The table lists the defect formation energy and maximum gap near the Fermi level of 10 point defects in crystals that contain lithium, calculated with PBEsol in VASP 6.6.1.

```
crystal    crystal structure                                                                       defect  defect formation energy (eV)  max. gap near the Fermi level (eV)
Na2LiSbO4              P-6m2  Li-on-Na antisite, −1% biaxial strain in the (0001) plane, cell of 32 atoms                         -0.34                                 0.3
Li3Sb               P6_3/mmc  Sb interstitial, +2.4% biaxial strain in the (0001) plane, cell of 25 atoms                          0.77                                 0.4
NaLiY2Se4               C2/m                                                 Li vacancy, cell of 31 atoms                          3.08                                 1.6
Li2SnN2                P-3m1                                                 Sn vacancy, cell of 29 atoms                          6.80                                 2.1
KLiTa2O6                  R3                                             O interstitial, cell of 31 atoms                          0.91                                 2.2
LiAsF6                   R-3                                             F interstitial, cell of 33 atoms                          1.45                                 2.7
LiTaO3                   R3c                                             H interstitial, cell of 41 atoms                          1.17                                 3.4
Li3BrO                 Pm-3m                                            Li interstitial, cell of 41 atoms                          3.16                                 4.2
LiBr                  I4/mmm          Li vacancy, +2% biaxial strain in the (001) plane, cell of 31 atoms                          0.77                                 4.8
Na4LiF5                 R-3m                            Li-on-Na antisite (site 2 of 2), cell of 30 atoms                         -0.32                                 6.3
```

Within this set, the maximum gap near the Fermi level cannot be inferred from the defect formation energy, as no clear relation between them is seen. At the ends of the range of the maximum gap near the Fermi level stand the Li-on-Na antisite in Na4LiF5 (6.3 eV) and the Li-on-Na antisite in Na2LiSbO4 (0.3 eV).

The energies listed are for neutral defects, with the pure elements as the source and sink of atoms.